# Ionisation energy, minimum direct gap and electron affinity for films with (100) faces

I calculated the ionisation energy, minimum direct gap and electron affinity for 9 films with (100) faces with LDA, using SIESTA 5.4.2, and list the results below. Structural relaxation was done separately, with PBEsol, before these runs.

| crystal | crystal structure | film | ionisation energy (eV) | minimum direct gap (eV) | electron affinity (eV) |
|---|---|---|---|---|---|
| Al2InSbAs2(100) | Imm2 | 6.3 Å | 5.06 | 0.5 | 4.91 |
| YAgTe2(100) | P-42_1m | 13.8 Å | 5.42 | 0.8 | 4.60 |
| CsNa3O2(100) | C2/m | 13.4 Å | 2.68 | 1.4 | 1.37 |
| SrHfO3(100) | Pnma | 8.6 Å | 5.96 | 3.7 | 2.29 |
| Si5Ge(100) | I-4m2 | 5.8 Å, H-capped | 4.87 | 1.4 | 3.46 |
| InB2P3(100) | Imm2 | 6.8 Å | 5.40 | 0.7 | 4.73 |
| Al2O3(100) | C2/m | 11.5 Å | 7.34 | 4.5 | 2.96 |
| In5SbAs4(100) | I-4m2 | 6.6 Å | 4.84 | 0.7 | 4.65 |
| Al2GaP3(100) | I-4m2 | 3.9 Å | 5.94 | 2.2 | 3.82 |

On the whole, the minimum direct gap falls as the electron affinity rises, though not for every pair. Al2O3(100) goes against this. Its electron affinity is larger than that of CsNa3O2(100) (2.96 eV against 1.37 eV), yet its minimum direct gap is larger (4.5 eV against 1.4 eV). Among the 3 entries that contain oxygen, the electron affinity averages 2.21 eV. The remaining crystals average 4.36 eV.